# Table: mean nearest-neighbour distance and minimum direct gap of crystals of two elements

I've put the mean nearest-neighbour distance and minimum direct gap of 9 crystals of two elements into the table below. The figures come from rMS-RPBEl calculations run in VASP 6.6.1. Just to be clear, the mean atomic masses are not computed results but are simply derived from the formulae.

| crystal | structure | mean atomic mass (u) | mean nearest-neighbour distance (Å) | minimum direct gap (eV) |
|---|---|---|---|---|
| TiS2 | Pca2_1 | 37.3 | 2.4007 | 0.67 |
| SiSn | zinc blende | 73.4 | 2.6193 | 0.88 |
| ZnTe | zinc blende | 96.5 | 2.6655 | 1.34 |
| ZrS2 | Pca2_1 | 51.8 | 2.5442 | 1.46 |
| HfS2 | Pca2_1 | 80.9 | 2.5254 | 1.70 |
| Au2S | Pn-3m | 142.0 | 2.2909 | 2.24 |
| ZrO2 | P2_1/c | 41.1 | 2.0901 | 4.02 |
| ZrO2 | P4_2/nmc | 41.1 | 2.0718 | 4.46 |
| SiO2 | P4_12_12 | 20.0 | 1.6215 | 6.23 |

The minimum direct gap ranges from 0.67 eV for TiS2 up to 6.23 eV for SiO2. Broadly, the larger the mean nearest-neighbour distance, the smaller the minimum direct gap, though the rule is not strict. ZnTe goes against this: its mean nearest-neighbour distance is larger than that of TiS2 (2.6655 Å against 2.4007 Å), yet its minimum direct gap is larger (1.34 eV against 0.67 eV).